Calculated values of density, mean nearest-neighbour distance and band gap for crystals of space group P3m1

We calculate the density, mean nearest-neighbour distance and band gap of 14 crystals of space group P3m1 with PBEsol in ABINIT 10.8.3, and the table below gives the results.

```
crystal	density (g/cm³)	mean nearest-neighbour distance (Å)	band gap (eV)
BaInAs	5.668	2.964	0.49
MgHg2Te3	6.526	2.808	0.00
ZnCd5Te6	5.806	2.765	0.63
AlGaBi2	6.702	2.742	0.00
MgPbSe2	5.111	2.662	0.91
GaInAs2	5.453	2.517	0.00
Ga3AsPN	5.087	2.171	0.00
InBP2	4.391	2.124	0.00
GaIn5N6	6.784	2.102	0.00
Ga2AsN	5.702	2.091	0.00
AlBP2	2.625	2.080	0.28
GaBP2	3.798	2.075	0.24
YAl2N3	4.003	1.951	2.11
AlBPN	3.007	1.766	1.13
```

- We see density and mean nearest-neighbour distance move together in most rows: a crystal with a higher density usually has a larger mean nearest-neighbour distance.
- The tendency does not hold for GaIn5N6 and BaInAs. Although GaIn5N6 has the higher density of the two, 6.784 g/cm³ against 5.668 g/cm³, its mean nearest-neighbour distance of 2.102 Å is smaller than the 2.964 Å of BaInAs.
- The mean density comes to 3.455 g/cm³ for the 4 crystals that contain boron and to 5.684 g/cm³ for the others.

PBEsol tends to underestimate band gaps compared with measurement.